Computed refractive index and volume per atom for crystals that contain calcium

The table below lists the calculated refractive index and volume per atom of 13 crystals that contain calcium. All values were obtained with PBE in the unnamed code.

```
crystal       structure  long-wavelength refractive index  volume per atom (Å³)
CaClF          P6_3/mmc                               1.7                18.719
Ba3CaNb2O9        P-3m1                               2.2                15.050
BaSrCa2N2Cl2        R3m                               2.2                22.334
SrCa2F6          I4/mmm                               1.5                14.867
Ba2CaTeO6          I4/m                               2.0                15.295
CaClF            P4/nmm                               1.7                17.708
CaMg2As2          P-3m1                               3.0                23.686
Ba2CaWO6           I4/m                               2.1                15.147
CaMg2N2           P-3m1                               2.4                13.390
BaCa3Cl4F4         I4mm                               1.7                19.556
CaSnB2O6            R-3                               1.8                11.391
Ba2CaMoO6          I4/m                               2.2                15.059
KCaCO3F           P-6m2                               1.5                14.833
```

The data give no clear sign that the volume per atom depends on the refractive index in this set. For the 5 crystals that contain fluorine, the mean refractive index comes to 1.6, against 2.2 for all others.